Calculated longitudinal speed of sound, minimum direct gap, bulk modulus and mean nearest-neighbour distance for crystals of two elements

Below are 18 crystals of two elements with their longitudinal speed of sound, minimum direct gap, bulk modulus and mean nearest-neighbour distance. Each value was calculated in SIESTA 5.4.2 with PBE.

```
crystal,longitudinal speed of sound (km/s),minimum direct gap (eV),bulk modulus (GPa),mean nearest-neighbour distance (Å)
SiC (zinc blende),12.2,4.52,214,1.90
Si3N4 (I-43d),11.3,4.11,239,1.76
BP (zinc blende),11.3,3.39,160,1.98
BP (wurtzite),11.3,2.76,159,1.98
ScN (P6_3/mmc),8.4,1.15,161,2.15
YN (rock salt),7.4,0.60,158,2.46
GaN (rock salt),7.4,2.24,196,2.15
MgS (zinc blende),6.4,3.33,54,2.48
AlF3 (R-3c),6.1,7.45,35,1.83
SrO (rock salt),6.0,3.41,94,2.59
Mg2Ge (antifluorite),5.9,0.92,50,2.80
Ca3P4 (Fdd2),5.9,1.04,49,2.54
SnC (zinc blende),5.8,0.72,112,2.22
MnF2 (P4_2/mnm),5.5,2.58,84,2.12
NaF (rock salt),5.5,6.02,42,2.36
RbF (rock salt),3.8,5.58,30,2.86
PbSe (rock salt),3.3,0.57,47,3.13
CsAu (CsCl type),1.8,1.72,12,3.75
```

In most cases, the bulk modulus is higher where the longitudinal speed of sound is higher. This is a tendency, not a rule. One exception is AlF3. It has a higher longitudinal speed of sound than MnF2 (6.1 km/s against 5.5 km/s), but its bulk modulus is lower (35 GPa against 84 GPa). Mean bulk modulus: 188 GPa for the 4 crystals that contain nitrogen, 82 GPa for the others. The bulk modulus is highest for Si3N4 and lowest for CsAu. The values are 239 GPa and 12 GPa.